**Calculated elastic constant C12 and maximum zone-centre phonon frequency without LO shift of crystals of three elements**

All values of elastic constant C12 and maximum zone-centre phonon frequency without LO shift in the table refer to 11 crystals of three elements and were computed with VASP at the PBE level.

```json
[
  {"crystal": "HfTiN2", "structure": "P-6m2", "C12 (GPa)": 147.8, "max. phonon at Γ, no LO shift (cm⁻¹)": 665},
  {"crystal": "ScAlO3", "structure": "R3m", "C12 (GPa)": 140.9, "max. phonon at Γ, no LO shift (cm⁻¹)": 652},
  {"crystal": "HfNbN2", "structure": "P-6m2", "C12 (GPa)": 177.4, "max. phonon at Γ, no LO shift (cm⁻¹)": 624},
  {"crystal": "PdCu3N", "structure": "Pm-3m", "C12 (GPa)": 108.2, "max. phonon at Γ, no LO shift (cm⁻¹)": 574},
  {"crystal": "YScN2", "structure": "P3m1", "C12 (GPa)": 137.2, "max. phonon at Γ, no LO shift (cm⁻¹)": 527},
  {"crystal": "ReMoP2", "structure": "P-3m1", "C12 (GPa)": 148.6, "max. phonon at Γ, no LO shift (cm⁻¹)": 440},
  {"crystal": "LiGaS2", "structure": "R3m", "C12 (GPa)": 70.9, "max. phonon at Γ, no LO shift (cm⁻¹)": 420},
  {"crystal": "LiSc2Ga2", "structure": "P4/mbm", "C12 (GPa)": 31.4, "max. phonon at Γ, no LO shift (cm⁻¹)": 392},
  {"crystal": "Al4Ni3Rh", "structure": "Im-3m", "C12 (GPa)": 153.6, "max. phonon at Γ, no LO shift (cm⁻¹)": 362},
  {"crystal": "Ta2OsMo", "structure": "Heusler", "C12 (GPa)": 151.2, "max. phonon at Γ, no LO shift (cm⁻¹)": 226},
  {"crystal": "NaCuI2", "structure": "P4/mmm", "C12 (GPa)": 17.6, "max. phonon at Γ, no LO shift (cm⁻¹)": 179}
]
```

No systematic connection between the elastic constant C12 and the maximum zone-centre phonon frequency without LO shift is apparent in these data. The elastic constant C12 of ReMoP2 (148.6 GPa) is close to that of Ta2OsMo (151.2 GPa), yet the two differ markedly in maximum zone-centre phonon frequency without LO shift, with 440 cm⁻¹ against 226 cm⁻¹.